Point defects in crystals that contain beryllium compared by outward shift of the neighbours, maximum shift of a host atom and defect formation energy

Below are the outward shift of the neighbours, maximum shift of a host atom and defect formation energy of 8 point defects in crystals that contain beryllium. Each value comes from a PBEsol calculation carried out in Quantum ESPRESSO.

| crystal | crystal structure | defect | mean outward shift of neighbours (Å) | max. shift of a host atom (Å) | defect formation energy (eV) |
|---|---|---|---|---|---|
| K2Be2AsP | P-6m2 | Be vacancy (next to 3 P), cell of 23 atoms | 0.184 | 0.18 | 2.10 |
| BeSO4 | I-4 | Be vacancy, cell of 29 atoms | 0.010 | 0.38 | 9.30 |
| Zn3BeO4 | I-42m | O vacancy, cell of 31 atoms | 0.358 | 0.36 | 3.93 |
| Zn2BeS3 | P3m1 | Zn vacancy (site 1 of 2), cell of 23 atoms | -0.120 | 0.16 | 3.79 |
| ZnBe3O4 | I-42m | Zn-on-Be antisite (site 2 of 2), +0.5% biaxial strain in the (001) plane, cell of 32 atoms | 0.219 | 0.22 | 3.00 |
| TiBeNi2 | P4/mmm | Ni-on-Ti antisite, cell of 32 atoms | -0.061 | 0.12 | -0.39 |
| Be4NiSi | F-43m | Be-on-Si antisite, cell of 24 atoms | -0.011 | 0.02 | -0.86 |
| BeO | wurtzite | O vacancy, cell of 35 atoms | -0.046 | 0.05 | 1.85 |

At 0.38 Å, the maximum shift of a host atom of the Be vacancy in BeSO4 is the largest in the table. At the other end stands the Be-on-Si antisite in Be4NiSi, whose maximum shift of a host atom of 0.02 Å is the smallest. On the whole, the maximum shift of a host atom is larger where the defect formation energy is higher, although the rule is not strict. Not every pair fits, however. Compared with the Be vacancy in K2Be2AsP, the Zn vacancy in Zn2BeS3 has the higher defect formation energy, 3.79 eV against 2.10 eV, and still its maximum shift of a host atom of 0.16 Å is smaller than the 0.18 Å of the Be vacancy in K2Be2AsP. A mean maximum shift of a host atom of 0.25 Å belongs to the 4 crystals that contain oxygen, and one of 0.12 Å to all the others. The defects are neutral, and their energies refer to atoms exchanged with the pure elements.